Table of maximum atomic spin moment and density of states near the Fermi level for point defects in crystals that contain manganese

This table gives the maximum atomic spin moment and density of states near the Fermi level of 7 point defects in crystals that contain manganese, as obtained from PBEsol calculations carried out in VASP. All structures were taken from an earlier relaxation with PBE.

| crystal | crystal structure | defect | max. spin moment of an atom (μB) | DOS within 0.4 eV of the Fermi level (states/eV per atom) |
|---|---|---|---|---|
| MnFe2Pt | Pmm2 | 25% Pb | 3.269 | 1.1 |
| MnNiTeSe | P3m1 | 25% P | 3.447 | 0.7 |
| Mn6FeCu | Pm-3 | 16.7% Hf | 1.206 | 1.4 |
| Mn2P | P-62m | 11.1% Se | 2.750 | 0.9 |
| MnIr | P4/mmm | Co-doped, cell of 32 atoms | 2.381 | 1.1 |
| Mn3Co3Sn2 | Amm2 | 8.33% Ti | 2.634 | 1.1 |
| MnAu2 | I4/mmm | Ag-doped, cell of 27 atoms | 3.833 | 0.4 |

Looking down the table, one sees that the maximum atomic spin moment mostly runs opposite to the density of states near the Fermi level: crystals with a higher density of states near the Fermi level usually have a smaller maximum atomic spin moment. MnFe2Pt with 25% Pb is an exception to this trend: its density of states near the Fermi level is higher than that of Mn2P with 11.1% Se (1.1 states/eV per atom against 0.9 states/eV per atom), yet its maximum atomic spin moment is larger (3.269 μB against 2.750 μB).